### Crystals of two elements: formation energy and minimum optical phonon frequency

We calculated formation energy and minimum optical phonon frequency for 9 crystals of two elements. The method was PET-OMat-S. The program was UPET 0.3.1. The results are listed below.

```
crystal  structure  formation energy (eV/atom)  min. optical phonon at Γ (cm⁻¹)
Al3Ag2       P-3m1                        0.02                            58.83
Fe7Pt         Cmmm                        0.02                           -36.04
Co2Pd    CdI2 type                        0.07                            89.88
MoAs      P6_3/mmc                       -0.19                            97.53
TiZn3        Fm-3m                       -0.09                           148.58
Co5Pt         P2/m                       -0.01                            93.39
AgSn2     fluorite                        0.03                            64.93
Si5Pb         C2/m                        0.20                            39.53
CoCu          Cmmm                        0.19                           -70.89
```

The formation energy ranges from -0.19 eV/atom for MoAs to 0.20 eV/atom for Si5Pb. Crystals with a higher minimum optical phonon frequency mostly have a lower formation energy. Co2Pd and Fe7Pt are one exception to this. The minimum optical phonon frequency of Co2Pd is higher (89.88 cm⁻¹ against -36.04 cm⁻¹). Its formation energy is higher (0.07 eV/atom against 0.02 eV/atom). The table lists imaginary phonon frequencies as negative values. A structure with at least one such value is not stable in this form.